### Mean nearest-neighbour distance and band gap across crystals of space group Amm2 that contain zinc

This page collects the calculated mean nearest-neighbour distance and band gap of 11 crystals of space group Amm2 that contain zinc, obtained with PBE in VASP.

```
crystal     mean nearest-neighbour distance (Å)  band gap (eV)
Mg14ZnIn                                 3.1041           0.00
BaCaLi2Zn2                               3.0261           0.00
Mg5ZnAl2                                 2.9661           0.00
ZrNbZn2                                  2.6641           0.00
Zn3GaPt3Sn                               2.6471           0.00
Zn3TlPt3Sn                               2.6181           0.00
Zn3AlPt3Si                               2.5483           0.00
Mg2Zn2TeS3                               2.4467           1.02
Mg3ZnSeS3                                2.4281           2.37
MgZn3TeS3                                2.4052           1.12
MgZn3SeS3                                2.3818           1.81
```

At 3.1041 Å, the mean nearest-neighbour distance of Mg14ZnIn is the largest in the table. At 2.3818 Å, that of MgZn3SeS3 is the smallest. Crystals with a larger mean nearest-neighbour distance mostly have a smaller band gap. Mg3ZnSeS3 goes against this: its mean nearest-neighbour distance is larger than that of MgZn3TeS3 (2.4281 Å against 2.4052 Å), yet its band gap is larger (2.37 eV against 1.12 eV). The mean nearest-neighbour distance of Mg3ZnSeS3 and of MgZn3TeS3 is almost equal, 2.4281 Å and 2.4052 Å, yet the band gap differs clearly, 2.37 eV against 1.12 eV.

With PBE, band gaps typically come out smaller than in measurements.